**Crystals that contain tantalum and their net spin moments per atom**

Below you'll find 11 crystals that contain tantalum with their net spin moments per atom. These are calculated values. The method was PBE, run in VASP. The geometries come from an earlier relaxation with PBEsol. That is not the method behind the values here. The mean atomic mass is not a result of the calculations. It follows from the formula.

\begin{tabular}{lrrr}
\hline
crystal & structure & net moment per atom (μB) & mean atomic mass (u) \\
\hline
Ti3TaO8 & Immm & 0.069 & 37.7 \\
Ba2TaFeO6 & P4/mmm & 0.401 & 60.7 \\
TaNb2Co7Mo3 & R3m & 0.032 & 82.1 \\
TiTaO4 & P-4m2 & 0.152 & 48.8 \\
Ti2TaVSe8 & Cmm2 & 0.136 & 79.9 \\
Ti2TaVS8 & Cmm2 & 0.120 & 48.7 \\
TaRuO4 & P2\_1/c & 0.143 & 57.7 \\
Sc2TaNbFe2Ru2 & Pma2 & 0.034 & 84.7 \\
TaNbCo4 & P-6m2 & 0.213 & 84.9 \\
Ti3Ta3C4 & P3m1 & 0.113 & 73.4 \\
TaMoO4 & P2\_1/c & 0.482 & 56.8 \\
\hline
\end{tabular}

The net spin moment per atom ranges from 0.032 μB for TaNb2Co7Mo3 to 0.482 μB for TaMoO4. There is no clear link between mean atomic mass and net spin moment per atom among these crystals. 5 crystals in the table contain oxygen. Their mean net spin moment per atom is 0.249 μB, against 0.108 μB for the others.